Computed substitution energy and distance to the site's neighbours of magnesium-doped crystals

This table lists the substitution energy and distance to the site's neighbours of 9 magnesium-doped crystals. All values were calculated with r2SCAN in VASP.

| crystal | crystal structure | defect | substitution energy (eV) | mean distance to neighbours (Å) |
|---|---|---|---|---|
| ScB2 | P6/mmm | Mg-doped, cell of 24 atoms | 2.24 | 2.5419 |
| LiZnP | half-Heusler | Mg-doped, cell of 48 atoms | 2.06 | 2.5002 |
| TiSb2 | I4/mcm | Mg-doped, cell of 24 atoms | 1.40 | 3.0299 |
| RbLi2H3 | P-3m1 | Mg-doped, cell of 24 atoms | 1.09 | 2.0611 |
| ScAg | CsCl type | Mg-doped, cell of 32 atoms | 0.47 | 3.0354 |
| AlGaIn2Sb4 | P-4m2 | Mg-doped, cell of 32 atoms | 0.07 | 2.7783 |
| AlGa2In3Sb6 | P3m1 | Mg-doped, cell of 36 atoms | 0.05 | 2.7558 |
| NaNO3 | R-3c | Mg-doped, cell of 40 atoms | −0.06 | 2.1048 |
| Pt | fcc | Mg-doped, cell of 27 atoms | −2.76 | 2.7581 |

- There is no clear link between the distance to the site's neighbours and the substitution energy here.
- The largest distance to the site's neighbours belongs to Mg-doped ScAg (3.0354 Å). The smallest distance to the site's neighbours belongs to Mg-doped RbLi2H3 (2.0611 Å).
- The 3 crystals that contain antimony have a mean distance to the site's neighbours of 2.8547 Å. For the others the mean is 2.5003 Å.
- Here is a pair with almost the same distance to the site's neighbours: Mg-doped AlGaIn2Sb4 at 2.7783 Å, Mg-doped Pt at 2.7581 Å. The substitution energy tells them apart. It is 0.07 eV for Mg-doped AlGaIn2Sb4 and −2.76 eV for Mg-doped Pt.

All defects here are neutral, and their energies refer to atoms exchanged with the pure elements.